## A comparison of sheets that contain indium by band gap and mean nearest-neighbour distance

My calculations with PBEsol in VASP gave the band gap and mean nearest-neighbour distance of the 9 sheets that contain indium shown in the table.

```
crystal,band gap (eV),mean nearest-neighbour distance (Å)
VInGeC,0.000,2.30
Sc2In2Te2SeS3,0.237,2.62
InSb3Te6,0.240,2.97
InSb3Se6,0.509,2.76
In2BiSbTe3Se3,0.513,2.77
InSb3TeSe3S2,0.652,2.72
InSb3S6,0.759,2.62
ScInS3,2.005,2.53
AlGaIn2SeS3,2.106,2.37
```

I could not find any clear relation between the band gap and the mean nearest-neighbour distance in this table.